The maximum atomic spin moment and gap between filled and empty levels shown here for 10 aluminium vacancies come from HSE06@PBE calculations run in GPAW 26.7.0. Before these calculations, all structures were relaxed with PBE.

```
crystal     crystal structure                                                                               defect  max. spin moment of an atom (μB)  gap between filled and empty levels (eV)
Al2Ga3InN6                 Cm                                           Al vacancy (site 1 of 2), cell of 35 atoms                              0.23                                       0.4
Al3Ga2InN6                 Cm                                           Al vacancy (site 1 of 3), cell of 35 atoms                              0.23                                       0.5
Al2InN3                    Cm                                           Al vacancy (site 2 of 4), cell of 35 atoms                              0.23                                       0.5
AlGa2N3                  P3m1                                           Al vacancy (site 1 of 2), cell of 35 atoms                              0.25                                       0.6
AlN                  wurtzite                                                         Al vacancy, cell of 35 atoms                              0.22                                       0.8
Ga3AlN4                 P-43m                                                         Al vacancy, cell of 31 atoms                              0.23                                       0.9
Al2GaInO6                  Cm                                           Al vacancy (6-fold site), cell of 29 atoms                              0.39                                       1.0
LiAl5S8                 F-43m                                           Al vacancy (6-fold site), cell of 27 atoms                              0.26                                       1.1
Al2S3                    P6_1                                           Al vacancy (5-fold site), cell of 29 atoms                              0.27                                       1.1
AlBN2                      Cm  Al vacancy (5-fold site), −0.5% biaxial strain in the (001) plane, cell of 31 atoms                              0.27                                       1.6
```

The table shows a tendency for a larger maximum atomic spin moment to go along with a larger gap between filled and empty levels. Not every pair follows this. For the Al vacancy in Al2Ga3InN6, the maximum atomic spin moment is larger than for the Al vacancy in AlN (0.23 μB against 0.22 μB), but the gap between filled and empty levels is smaller (0.4 eV against 0.8 eV).